Results for crystals of space group P-1: band gap and mean nearest-neighbour distance

In this table you will find 15 crystals of space group P-1. I computed their band gap and mean nearest-neighbour distance with r2SCAN, running VASP. One column differs from the others: the mean atomic mass is given by the formula, not by the calculations.

```
crystal         mean atomic mass (u)  band gap (eV)  mean nearest-neighbour distance (Å)
Pb8Te6SeS                        158            1.0                               3.1427
ZnH2SO5                           20            5.2                               1.3753
Ba2Sr2ZrHf3O12                    63            4.2                               2.2028
Na5H7Se4O18                       21            4.2                               1.5037
V2AlGaO8                          27            2.2                               1.7982
TiTa8NbMo2                       148            0.0                               2.7665
TaV3B4                            47            0.0                               2.0242
Sc6Al3Ga2InN12                    32            1.7                               2.1372
HfWSiGeO8                         49            0.0                               1.8456
Sr2ZrHfP4                         71            0.0                               2.7392
Mg2ZnNiF8                         27            3.4                               1.9826
Al2AgAu                           90            0.0                               2.6174
Zn2AsO5                           36            0.0                               1.7877
CuWSe4                            94            0.0                               2.4040
Ca3CdC4O12                        24            4.8                               1.4986
```

Where the mean nearest-neighbour distance is larger, the mean atomic mass is mostly higher as well. I would point to Sc6Al3Ga2InN12 and HfWSiGeO8 as a case that goes against this. Although Sc6Al3Ga2InN12 has the larger mean nearest-neighbour distance (2.1372 Å, compared with 1.8456 Å), its mean atomic mass (32 u) is lower than that of HfWSiGeO8 (49 u). Of the crystals in the table, Pb8Te6SeS has the largest mean nearest-neighbour distance (3.1427 Å) and ZnH2SO5 the smallest (1.3753 Å).